### Formation energy, maximum zone-centre phonon frequency without LO shift and elastic constant C12: calculated values for crystals that contain zinc

This table gives calculated values of the formation energy, maximum zone-centre phonon frequency without LO shift and elastic constant C12 for 8 crystals that contain zinc, obtained with SevenNet-l3i5 in SevenNet.

```
crystal,formation energy (eV/atom),"max. phonon at Γ, no LO shift (cm⁻¹)",C12 (GPa)
ZnSnTe2 (R-3m),-0.203,111.42,44
Y6ZnAg (P-6m2),-0.045,150.30,45
ZnPbTeSe (P3m1),-0.410,176.48,21
ZnCd2Pt (P4/mmm),-0.182,189.87,106
MgZnSe2 (R-3m),-0.795,232.03,65
Zn3CdO4 (P-43m),-1.302,495.06,112
Mg5Zn2O7 (I4/mmm),-2.304,550.86,71
HfZn2GeO6 (R3),-2.065,708.65,155
```

As a rule, a higher maximum zone-centre phonon frequency without LO shift goes with a higher elastic constant C12, though not in every case. The tendency does not hold for ZnPbTeSe and ZnSnTe2. The maximum zone-centre phonon frequency without LO shift of ZnPbTeSe, 176.48 cm⁻¹, is higher than that of ZnSnTe2, 111.42 cm⁻¹, but its elastic constant C12, 21 GPa, is lower than the 44 GPa of ZnSnTe2. Of the crystals in the table, 3 contain oxygen. Their mean elastic constant C12 is 113 GPa, against 56 GPa for the remaining crystals.